Set out below are the basal-plane lattice thermal conductivity at 300 K and linear thermal expansion coefficient at 300 K of 19 crystals of three elements. Every value was calculated with Quantum ESPRESSO, using PBEsol.

```
crystal  structure  basal-plane lattice thermal conductivity at 300 K (W/(m K))  linear thermal expansion at 300 K (×10⁻⁶/K)
Ca2PBr        R-3m                                                          2.6                                         20.3
RbLaSe2       R-3m                                                          3.0                                         16.1
KTlO2         R-3m                                                          5.3                                         15.0
NaTlO2        R-3m                                                          6.0                                         17.3
ZnGeN2        R-3m                                                          7.2                                         12.3
Li4SeS      P4/mmm                                                          8.6                                         23.0
CdGeN2        R-3m                                                          8.9                                         11.0
NaInO2        R-3m                                                         12.3                                         14.0
InAgO2        R-3m                                                         15.2                                          6.9
AlBN2          R3m                                                         27.1                                          4.8
NaCoO2        R-3m                                                         47.6                                         10.0
B2PN          P3m1                                                         52.9                                          4.2
GaAlP2        P3m1                                                         54.1                                          3.6
MgGeN2       I-42d                                                         58.0                                          3.9
AlBP2          R3m                                                         61.8                                          4.0
ScInN2        P3m1                                                         66.4                                          3.1
InAlN2        P3m1                                                         99.0                                          3.6
ScAl2N3      I-4m2                                                        110.4                                          3.3
GaAlN2         R3m                                                        166.9                                          3.5
```

On the whole, crystals with a higher basal-plane lattice thermal conductivity at 300 K have a smaller linear thermal expansion coefficient at 300 K, though the tendency is not without exceptions. Compare Li4SeS with RbLaSe2: the basal-plane lattice thermal conductivity at 300 K is higher for Li4SeS (8.6 W/(m K), against 3.0 W/(m K)), whereas the linear thermal expansion coefficient at 300 K is larger (23.0 ×10⁻⁶/K, against 16.1 ×10⁻⁶/K). A mean basal-plane lattice thermal conductivity at 300 K of 86.5 W/(m K) is found for the 6 crystals that contain aluminium, and one of 22.6 W/(m K) for the remaining crystals.